This table covers 12 crystals of space group P2/m that contain tin. Their volume per atom and density were calculated with PBEsol using VASP. The mean atomic mass is not a calculated result. It follows from the chemical formula.

| crystal | volume per atom (Å³) | density (g/cm³) | mean atomic mass (u) |
|---|---|---|---|
| InAu3Sn | 21.20 | 12.9 | 165 |
| CoCuAu2Sn4 | 19.52 | 10.5 | 124 |
| Pd5PtSn8 | 20.81 | 9.6 | 120 |
| HfCd4SnO8 | 12.79 | 8.1 | 62 |
| SnPbTeSe | 29.73 | 7.4 | 133 |
| ZrGe2SnO8 | 10.96 | 6.1 | 40 |
| CdGeSn4Se3S3 | 23.66 | 5.8 | 83 |
| Mg4HfSnO8 | 11.18 | 5.5 | 37 |
| Sn8SeS7 | 23.97 | 5.4 | 78 |
| Mg4ZrSnO8 | 11.28 | 4.6 | 31 |
| Mg4TiSnO8 | 10.65 | 4.4 | 28 |
| Si3Sn | 23.13 | 3.6 | 51 |

A higher mean atomic mass goes, on the whole, with a higher density. Sn8SeS7 runs against this tendency: its mean atomic mass of 78 u is higher than that of ZrGe2SnO8 (40 u), yet its density, 5.4 g/cm³, is lower than the 6.1 g/cm³ of ZrGe2SnO8. The lower density of Sn8SeS7 compared with ZrGe2SnO8, despite its heavier atoms, comes from the volume per atom, which is 23.97 Å³ for Sn8SeS7 and 10.96 Å³ for ZrGe2SnO8. Since density is the mean atomic mass divided by this volume, the volume difference decides the result. The density ranges from 3.6 g/cm³ for Si3Sn to 12.9 g/cm³ for InAu3Sn.

Some of these crystals exist only on paper, and calculations like these do not tell whether all of them can be made.